We calculated the change in volume per atom and substitution energy of 9 point defects in crystals that contain nickel with PET-MAD-S 1.6, using UPET 0.3.1. The results are listed below.

| crystal | crystal structure | defect | change in volume (%) | substitution energy (eV) |
|---|---|---|---|---|
| NiBi | NiAs type | As-doped, cell of 32 atoms | -1.7 | -0.3 |
| CaNi2 | cubic Laves | Hf-doped, cell of 24 atoms | -1.5 | -0.9 |
| Al5Ni2 | R-3m | Si-doped, cell of 28 atoms | -0.8 | 0.4 |
| NiRuSi2 | P4/mmm | Ir-doped, cell of 32 atoms | 0.3 | 0.7 |
| Ni3IrSi3Ge | Pm | Al-doped, cell of 32 atoms | 0.4 | -0.2 |
| V3Ni | Pm-3n | Mo-doped, cell of 32 atoms | 0.7 | 0.2 |
| Ni3Cu3Sb2 | P-4m2 | Bi-doped, cell of 32 atoms | 1.2 | 1.0 |
| Al3Ni2 | P-3m1 | Hg-doped, cell of 30 atoms | 1.5 | 1.7 |
| Ni3Pd3Si2Ge | P-6 | Bi-doped, cell of 27 atoms | 4.6 | 2.5 |

The substitution energy ranges from -0.9 eV for Hf-doped CaNi2 to 2.5 eV for Bi-doped Ni3Pd3Si2Ge. Compared pair by pair, the crystal whose change in volume per atom is larger usually has the higher substitution energy too. Al-doped Ni3IrSi3Ge and Si-doped Al5Ni2 run counter to this tendency. The change in volume per atom of Al-doped Ni3IrSi3Ge (0.4 %) exceeds that of Si-doped Al5Ni2 (-0.8 %), whereas the substitution energy of Al-doped Ni3IrSi3Ge (-0.2 eV) is lower than that of Si-doped Al5Ni2 (0.4 eV).

The defects carry no charge. Atoms removed or added are exchanged with the pure elements.